Calculated with LDA in Elk, the band gaps of 11 crystals of two elements are collected in the table below. Before these calculations, all structures were relaxed using r2SCAN+rVV10. Mean atomic mass in the table comes from the chemical formula, not from the calculations.

```
crystal	band gap (eV)	mean atomic mass (u)
SrO (P4/nmm)	3.3	51.81
Sn2O3 (R-3)	2.4	57.08
Se2C (Cmce)	1.8	56.65
GaN (P6_3/mmc)	1.4	41.87
SnS2 (CdI2 type)	1.2	60.94
SiS2 (CdI2 type)	1.2	30.74
WSe2 (P6_3/mmc)	1.0	113.93
InS (R-3m)	0.5	73.44
PbS (rock salt)	0.3	119.63
PbS (NiAs type)	0.0	119.63
BSb (P6_3/mmc)	0.0	66.28
```

For the 5 entries that contain sulfur, the mean band gap comes to 0.6 eV. For the rest it is 1.6 eV. By and large, mean atomic mass decreases as band gap increases across these crystals. One exception: Sn2O3 has the larger band gap (2.4 eV against 1.2 eV for SiS2), yet its mean atomic mass (57.08 u) is higher than that of SiS2 (30.74 u). The same break in the pattern appears for WSe2 and BSb. WSe2's band gap is larger, at 1.0 eV against 0.0 eV, whereas WSe2's mean atomic mass is higher, at 113.93 u against 66.28 u.